Films that contain vanadium: net spin moment per atom, density of states near the Fermi level and work function

The net spin moment per atom, density of states near the Fermi level and work function in this table come from LDA calculations in SIESTA and cover 8 films that contain vanadium. Before these calculations, the structures had been relaxed with PBE.

```
crystal	crystal structure	film	net moment per atom (μB)	DOS within 0.2 eV of the Fermi level (states/eV per atom)	work function (eV)
VCoCu(100)	I4mm	4.5 Å	0.22	1.391	4.13
Nb5V2Mn3(010)	–	11 Å, V at the surface	0.13	1.171	4.49
VAg3(111)	Cu3Au type	7.2 Å	0.86	0.982	4.51
VWMoSi2Ge(100)	–	8 Å, V at the surface	0.13	0.811	3.85
VBiN2F2(010)	Cmmm	15.1 Å	0.11	0.602	4.98
VO2(100)	rutile	6.9 Å	0.32	0.491	6.00
TiVO4(100)	I-4m2	5.7 Å	0.13	0.366	4.99
TaVO4(100)	Cmmm	6.6 Å	0.27	0.334	4.75
```

The largest net spin moment per atom in the table belongs to VAg3(111) (0.86 μB), the smallest to VBiN2F2(010) (0.11 μB). In this set, work function and net spin moment per atom do not seem to be related in any clear way.